Calculated Poisson's ratio, Young's modulus and transverse speed of sound for crystals of space group P2/m

MACE calculations at the MACE-MPA-0 level gave the Poisson's ratio, Young's modulus and transverse speed of sound of the 12 crystals of space group P2/m listed here.

```
crystal     Poisson's ratio  Young's modulus (GPa)  transverse speed of sound (km/s)
MgSnPb2Te4             0.28                     51                             1.721
Ba4SnPbO8              0.31                     89                             2.273
GaIn3Cu4O8             0.36                    101                             2.478
TiTa5Ru6               0.33                    245                             2.597
TiTa2NbN4              0.37                    233                             2.781
Al5Co                  0.35                     92                             3.052
Mg2ZnGeO4              0.34                    126                             3.139
Mg5HgO6                0.28                    184                             3.610
ZrTiCr2N4              0.32                    247                             3.826
TiAl8CoNi4             0.27                    187                             3.920
ScAlIn2N4              0.26                    269                             4.065
ScAl2InN4              0.25                    319                             4.858
```

The highest Young's modulus belongs to ScAl2InN4, the lowest to MgSnPb2Te4. Where the transverse speed of sound is higher, the Young's modulus is mostly higher as well.

Compare Mg2ZnGeO4 and TiTa5Ru6: the transverse speed of sound is 3.139 km/s against 2.597 km/s, the Young's modulus 126 GPa against 245 GPa, so Mg2ZnGeO4 combines a higher transverse speed of sound with a Young's modulus that is lower. Mean Young's modulus: 267 GPa for the 4 crystals that contain nitrogen, 134 GPa for the rest.